Calculated band gaps are given here for 10 crystals of space group Pm that contain arsenic. The method is LDA, and the program is VASP 6.6.1. Before these calculations, all structures were relaxed with PBEsol. Unlike the other columns, the mean atomic mass follows directly from the formula.

| crystal | band gap (eV) | mean atomic mass (u) |
|---|---|---|
| LaYCo4Au4As4 | 0.000 | 110.8 |
| BiSbAsPO8 | 3.216 | 47.1 |
| GaIn3As2P2 | 0.000 | 78.2 |
| AlGa3As3N | 0.000 | 59.4 |
| Mn3WAs2P2 | 0.000 | 70.1 |
| AlGa3SbAs3 | 0.205 | 72.8 |
| AlGa3As3P | 0.908 | 61.5 |
| Al2GaInSbAs3 | 0.000 | 73.1 |
| Al3InAs3P | 1.004 | 56.4 |
| BiSbAs2O8 | 3.148 | 50.7 |

The mean band gap is 1.642 eV for crystals that contain antimony. There are 4 of them. The remaining crystals average 0.319 eV. A higher mean atomic mass mostly goes with a smaller band gap. This is a tendency, not a strict rule. Compare AlGa3SbAs3 with AlGa3As3N. The mean atomic mass of AlGa3SbAs3 is higher: 72.8 u against 59.4 u. The band gap of AlGa3SbAs3 is larger: 0.205 eV against 0.000 eV. Band gaps calculated with LDA are usually smaller than measured ones.